For 6 crystals of space group P-6m2 we calculated the net spin moments per atom with vdW-DF2 in SIESTA 5.4.2, and the table collects those values. Just so it's clear, the relaxation of the structures was done earlier, with rev-vdW-DF2. Keep in mind that the mean atomic mass comes from the formula, not from the calculations.

| crystal | mean atomic mass (u) | net moment per atom (μB) |
|---|---|---|
| VWSe4 | 91.78 | 0.16 |
| ZrVSe4 | 76.34 | 0.17 |
| VReSe4 | 92.17 | 0.20 |
| NbFeS4 | 46.17 | 0.26 |
| Fe2SeSO | 47.74 | 0.98 |
| Mn2SeSO | 47.38 | 1.24 |

A crystal with a higher mean atomic mass here usually has a smaller net spin moment per atom, though it isn't a strict rule. Not every crystal fits, though. VReSe4 has a mean atomic mass of 92.17 u against 91.78 u for VWSe4, but its net spin moment per atom, at 0.20 μB, is larger than the 0.16 μB of VWSe4.